Below are 7 bromine-doped crystals with their maximum atomic spin moment, change in volume per atom and maximum gap near the Fermi level. Each value was computed in the unnamed code at the HSE06 level.

```json
[
  {"crystal": "GeO2", "crystal structure": "P4_12_12", "defect": "Br-doped, cell of 24 atoms", "max. spin moment of an atom (μB)": 0.16, "change in volume (%)": 15.1, "max. gap near the Fermi level (eV)": 2.14},
  {"crystal": "SiO2", "crystal structure": "I-42d", "defect": "Br-doped, cell of 24 atoms", "max. spin moment of an atom (μB)": 0.08, "change in volume (%)": 7.3, "max. gap near the Fermi level (eV)": 3.75},
  {"crystal": "HfO2", "crystal structure": "P2_1/c", "defect": "Br-doped, cell of 24 atoms", "max. spin moment of an atom (μB)": 0.20, "change in volume (%)": 4.7, "max. gap near the Fermi level (eV)": 3.71},
  {"crystal": "CdCu2GeS4", "crystal structure": "Pmn2_1", "defect": "Br-doped, cell of 32 atoms", "max. spin moment of an atom (μB)": 0.22, "change in volume (%)": 2.4, "max. gap near the Fermi level (eV)": 0.69},
  {"crystal": "GeS2", "crystal structure": "I-42d", "defect": "Br-doped, cell of 48 atoms", "max. spin moment of an atom (μB)": 0.12, "change in volume (%)": 2.3, "max. gap near the Fermi level (eV)": 2.04},
  {"crystal": "HfNb3O6", "crystal structure": "R-3", "defect": "Br-doped, cell of 40 atoms", "max. spin moment of an atom (μB)": 0.35, "change in volume (%)": 2.2, "max. gap near the Fermi level (eV)": 0.93},
  {"crystal": "Ag3AsS4", "crystal structure": "Pmn2_1", "defect": "Br-doped, cell of 32 atoms", "max. spin moment of an atom (μB)": 0.18, "change in volume (%)": 1.9, "max. gap near the Fermi level (eV)": 0.73}
]
```

The change in volume per atom is largest for Br-doped GeO2 and smallest for Br-doped Ag3AsS4. The two values are 15.1 % and 1.9 %. In most cases, where the change in volume per atom is larger, the maximum gap near the Fermi level is larger. Compare Br-doped CdCu2GeS4 and Br-doped HfNb3O6. Br-doped CdCu2GeS4 has the larger change in volume per atom, 2.4 % against 2.2 %. Its maximum gap near the Fermi level, 0.69 eV, is still smaller than the 0.93 eV of Br-doped HfNb3O6. Split the table by whether the crystals contain sulfur. The 3 that do have a mean change in volume per atom of 2.2 %. The others have 7.3 %.